For 17 point defects in crystals that contain antimony, I calculated the distance to the site's neighbours, substitution energy and change in volume per atom with PET-OMat-S as implemented in UPET 0.3.1. The results are collected in the following table.

```
crystal	crystal structure	defect	mean distance to neighbours (Å)	substitution energy (eV)	change in volume (%)
AlIn2Sb3	P3m1	Pb-doped, cell of 24 atoms	3.017	0.584	2.98
AuSb2	Pa-3	Bi-doped, cell of 24 atoms	2.934	0.042	0.61
SnSb	rock salt	Si-doped, cell of 32 atoms	2.907	1.024	-1.26
GaInSb2	R3m	Mg-doped, cell of 28 atoms	2.841	-0.118	0.58
SrCu2Sb2	Cmme	Ag-doped, cell of 30 atoms	2.841	0.140	1.61
Ga2SbAs	R3m	Te-doped, cell of 32 atoms	2.754	-0.183	0.78
AlGaSbP	R3m	Sn-doped, cell of 28 atoms	2.718	0.794	1.90
GaAlSb2	I-42d	Ti-doped, cell of 40 atoms	2.712	0.966	0.42
Al2In3Sb3As2	R3m	Zn-doped, cell of 30 atoms	2.659	0.276	-0.47
AlSb	wurtzite	Si-doped, cell of 36 atoms	2.654	1.115	-0.37
LuNiSb	half-Heusler	Zr-doped, cell of 24 atoms	2.641	0.483	-0.71
In2SbP	P3m1	Ge-doped, +0.5% biaxial strain in the (0001) plane, cell of 36 atoms	2.627	0.398	-0.31
Al5SbAs4	R3m	Ge-doped, cell of 40 atoms	2.596	1.249	0.33
Cu4SbAs	P4mm	P-doped, cell of 24 atoms	2.591	0.123	-0.93
AlGa5Sb3As3	R3	Fe-doped, cell of 24 atoms	2.519	1.724	-0.93
Al2GaSb3	P3m1	Si-doped, cell of 24 atoms	2.467	0.680	-2.21
MnRhSb	half-Heusler	Si-doped, cell of 24 atoms	2.464	0.141	-2.07
```

Looking at the changes in volume per atom and distances to the site's neighbours together, a larger change in volume per atom is mostly accompanied by a larger distance to the site's neighbours. For Ge-doped Al5SbAs4 and Si-doped SnSb, the trend is reversed: Ge-doped Al5SbAs4 has the larger change in volume per atom of the two (0.33 % and -1.26 %), but the distance to the site's neighbours of Ge-doped Al5SbAs4 (2.596 Å) is smaller than that of Si-doped SnSb (2.907 Å). I obtain the largest distance to the site's neighbours for Pb-doped AlIn2Sb3, with 3.017 Å, and the smallest for Si-doped MnRhSb, with 2.464 Å.

The defects are neutral, and their energies are for atoms exchanged with the pure elements.